For 6 crystals that contain caesium, the formation energy and band gap were calculated at the PBEsol level in the unnamed plane-wave code. The results are tabulated below.

| crystal | formation energy (eV/atom) | band gap (eV) |
|---|---|---|
| Cs6Br4O (R-3c) | -1.70 | 2.06 |
| Cs5RbO6 (Imm2) | -1.10 | 1.72 |
| Cs2LiGaH5F (Cm) | -0.69 | 1.72 |
| Cs2O (Pnma) | -1.01 | 1.66 |
| CsTeO4 (I4_1/amd) | -0.80 | 0.00 |
| CsTe2Se6 (R-3m) | -0.07 | 0.00 |

In most cases, the crystals with the higher formation energy showed the smaller band gap. The trend did not hold for Cs2LiGaH5F compared with Cs2O. Although Cs2LiGaH5F had the higher formation energy (-0.69 eV/atom versus -1.01 eV/atom), its band gap (1.72 eV) was larger than that of Cs2O (1.66 eV). CsTe2Se6 came out with the highest formation energy, -0.07 eV/atom. At the other end, Cs6Br4O gave -1.70 eV/atom. Band gaps from PBEsol tended to fall short of measured gaps.